This table lists the defect formation energy and maximum atomic spin moment of 6 point defects in crystals that contain arsenic. The values were calculated with PBE in VASP.

```
crystal     crystal structure                                                               defect  defect formation energy (eV)  max. spin moment of an atom (μB)
La2AlCo2As               P4mm                                         As vacancy, cell of 23 atoms                         3.786                              0.34
Ga2AsP                    R3m                                    As interstitial, cell of 29 atoms                         3.374                              0.20
K4Li2AsP                 Amm2  Li vacancy, −3% biaxial strain in the (001) plane, cell of 31 atoms                         1.609                              0.18
CoAs3                    Im-3                                    Co interstitial, cell of 33 atoms                         1.377                              0.51
Ca3VAs2C                P-6m2                                          V vacancy, cell of 27 atoms                         0.686                              1.26
MnCuAs                   Pnma                                  Cu-on-As antisite, cell of 24 atoms                         0.546                              3.62
```

The defect formation energy ranges from 0.546 eV for the Cu-on-As antisite in MnCuAs to 3.786 eV for the As vacancy in La2AlCo2As. Crystals with a larger maximum atomic spin moment tend to have a lower defect formation energy. This is a general trend and not a strict rule. The trend does not hold for the As vacancy in La2AlCo2As and the Li vacancy in K4Li2AsP. The As vacancy in La2AlCo2As has a maximum atomic spin moment of 0.34 μB, while the Li vacancy in K4Li2AsP has 0.18 μB. However, the As vacancy in La2AlCo2As has a defect formation energy of 3.786 eV, which is higher than the 1.609 eV of the Li vacancy in K4Li2AsP. The defects are neutral. Their energies are for atoms exchanged with the pure elements.